## Crystals that contain indium: density of states near the Fermi level and mean nearest-neighbour distance

I calculated the density of states near the Fermi level and mean nearest-neighbour distance of 15 crystals that contain indium with SG4. The program used was VASP 6.6.1. The results are collected in the table.

```
crystal,structure,DOS within 0.2 eV of the Fermi level (states/eV per atom),mean nearest-neighbour distance (Å)
AlInAu6,P4/mmm,0.3,2.84
InAu2SnSb,P3m1,0.4,2.80
InAu2PdSb,P3m1,0.4,2.75
AlInPt6,P4/mmm,0.7,2.73
Al2InAgTe4,I-4,0.1,2.72
AlInIr6,P4/mmm,1.0,2.70
In2AuPd2,P3m1,0.4,2.67
In2Ni3Sb,P6/mmm,0.7,2.60
In2Ni3Sn,P6/mmm,0.6,2.60
In2Cu2Au,P3m1,0.3,2.59
In2Ni3Ag,P6/mmm,0.8,2.59
In2Ni3Au,P6/mmm,0.8,2.58
GaIn3Sb2P2,R3m,0.0,2.57
In2Ni2Au,P3m1,0.5,2.56
In3AgSe2N2,P-4m2,0.2,2.34
```

Knowing the mean nearest-neighbour distance of a crystal in this table does not help much to guess its density of states near the Fermi level. In mean nearest-neighbour distance, AlInPt6 and Al2InAgTe4 are very close, at 2.73 Å and 2.72 Å. In density of states near the Fermi level, they are far apart, at 0.7 states/eV per atom and 0.1 states/eV per atom.